## The band gaps of crystals of space group F-43m as calculated

For 8 crystals of space group F-43m, the following table gives the band gaps. These values come from calculations with PBEsol, carried out in FLEUR MaX-R8.1. It should be kept in mind that the geometries come from a prior relaxation with r2SCAN. While the other values are calculated, the mean atomic mass simply follows from the chemical formula of each crystal.

```
crystal     mean atomic mass (u)  band gap (eV)
Ag2AuSn                   132.85           0.00
LiTiAlPd                   47.05           0.83
Zn2AuGe                   100.09           0.00
LiZrAlPd                   57.89           0.84
ZrNi4Sn                    74.12           0.00
TiAlCoRu                   58.71           0.00
LiHfAlPd                   79.71           0.80
BaSrTiSnO6                 48.75           3.06
```

Going down a group for one element, as in LiTiAlPd 0.83 eV, LiZrAlPd 0.84 eV, LiHfAlPd 0.80 eV, does not produce a steady trend in the band gap. On the whole, the mean atomic mass and the band gap move in opposite directions: where the mean atomic mass is higher, the band gap is mostly smaller, with some exceptions.

A counterexample is provided by LiHfAlPd, whose mean atomic mass of 79.71 u is higher than the 58.71 u of TiAlCoRu, while its band gap (0.80 eV) is nevertheless larger than the 0.00 eV of TiAlCoRu. Among the crystals in the table, 3 contain titanium. Their mean band gap is 1.30 eV, whereas the mean for the others is 0.33 eV.